Below are minimum optical phonon frequency, volume per atom and maximum zone-centre phonon frequency without LO shift of 10 crystals of three elements. All values were calculated in UPET with PET-MAD-S 1.6.

<table>
<tr><th>crystal</th><th>min. optical phonon at Γ (cm⁻¹)</th><th>volume per atom (Å³)</th><th>max. phonon at Γ, no LO shift (cm⁻¹)</th></tr>
<tr><td>In3Au2Pd (R3m)</td><td>29.6</td><td>22.18</td><td>174</td></tr>
<tr><td>Y2PCl3 (P4/mmm)</td><td>21.2</td><td>27.15</td><td>251</td></tr>
<tr><td>BaLi4La (F-43m)</td><td>70.7</td><td>30.09</td><td>295</td></tr>
<tr><td>TiNbAl4 (Amm2)</td><td>186.7</td><td>15.79</td><td>364</td></tr>
<tr><td>Li2CuSn (F-43m)</td><td>144.6</td><td>15.24</td><td>387</td></tr>
<tr><td>Zr4Ta3N7 (C2/m)</td><td>−71.0</td><td>11.50</td><td>537</td></tr>
<tr><td>SnPbO3 (Amm2)</td><td>−59.9</td><td>13.85</td><td>649</td></tr>
<tr><td>GaBP2 (Ima2)</td><td>97.9</td><td>15.71</td><td>709</td></tr>
<tr><td>ZrSi2C3 (P3m1)</td><td>34.7</td><td>12.32</td><td>882</td></tr>
<tr><td>TaSbO5 (Pmma)</td><td>−67.8</td><td>13.73</td><td>985</td></tr>
</table>

Crystals with a higher maximum zone-centre phonon frequency without LO shift mostly have a smaller volume per atom. Compared with In3Au2Pd, BaLi4La has the higher maximum zone-centre phonon frequency without LO shift (295 cm⁻¹ against 174 cm⁻¹), yet its volume per atom of 30.09 Å³ is larger than the 22.18 Å³ of In3Au2Pd. Likewise, GaBP2 has a higher maximum zone-centre phonon frequency without LO shift than Zr4Ta3N7 (709 cm⁻¹ against 537 cm⁻¹), and its volume per atom (15.71 Å³) is nonetheless larger than that of Zr4Ta3N7 (11.50 Å³).

In the table, a negative value stands for an imaginary frequency. Such a frequency shows that the structure is unstable in the given form.